I calculated the density and mean nearest-neighbour distance of 10 crystals of space group Pm that contain arsenic with PBE in CP2K 2026.2 and list the results in the table below.

```
crystal        density (g/cm³)  mean nearest-neighbour distance (Å)
Al3GaAs2P2               3.379                                2.408
Al2GaInAs3P              4.222                                2.467
HfSiGe3SnAs8             5.002                                2.481
AlSb3As2P2               5.059                                2.562
AlGaIn6Sb4As4            5.151                                2.679
In3B5As8                 5.220                                2.150
InB5As6                  5.257                                2.127
Al2Tl2SbAsP2             5.445                                2.569
AlCoAgAs                 7.104                                2.455
HfCoRh2Ir3As4           12.855                                2.456
```

In terms of density, HfCoRh2Ir3As4 (12.855 g/cm³) and Al3GaAs2P2 (3.379 g/cm³) mark the two ends of the set. Sorting the crystals by mean nearest-neighbour distance reveals no clear pattern in the density. Al2GaInAs3P and HfCoRh2Ir3As4 have nearly the same mean nearest-neighbour distance (2.467 Å and 2.456 Å) but clearly different densities (4.222 g/cm³ and 12.855 g/cm³). The 3 crystals that contain gallium have a mean density of 4.251 g/cm³, against 6.563 g/cm³ for the rest.